## Effective electron mass and band gap of crystals of space group Fm-3m

Logged here are 11 crystals of space group Fm-3m with their effective electron mass and band gap, computed at the PBEsol level using Quantum ESPRESSO.

| crystal | electron mass (mₑ) | band gap (eV) |
|---|---|---|
| Li2NbBiO6 | 0.271 | 0.931 |
| Mg2HfTiO6 | 0.280 | 1.248 |
| ZrTiGe2O6 | 0.273 | 1.667 |
| K2TaNbO6 | 0.388 | 1.811 |
| Na2TaNbO6 | 0.396 | 1.925 |
| Na2PdF6 | 1.488 | 2.017 |
| KLaZr2O6 | 2.012 | 2.707 |
| La2ScAlO6 | 0.555 | 3.162 |
| SrCaZr2O6 | 0.495 | 3.307 |
| Na3GaF6 | 0.553 | 5.444 |
| Cs3AlF6 | 0.425 | 6.489 |

There is a general tendency in the table for a larger effective electron mass to go with a larger band gap, although it does not hold for every pair. Na2PdF6 goes against this: its effective electron mass is larger than that of Cs3AlF6 (1.488 mₑ against 0.425 mₑ), yet its band gap is smaller (2.017 eV against 6.489 eV). Nearly matching effective electron mass values, 0.555 mₑ for La2ScAlO6 and 0.553 mₑ for Na3GaF6, sit alongside a clear difference in band gap, 3.162 eV against 5.444 eV.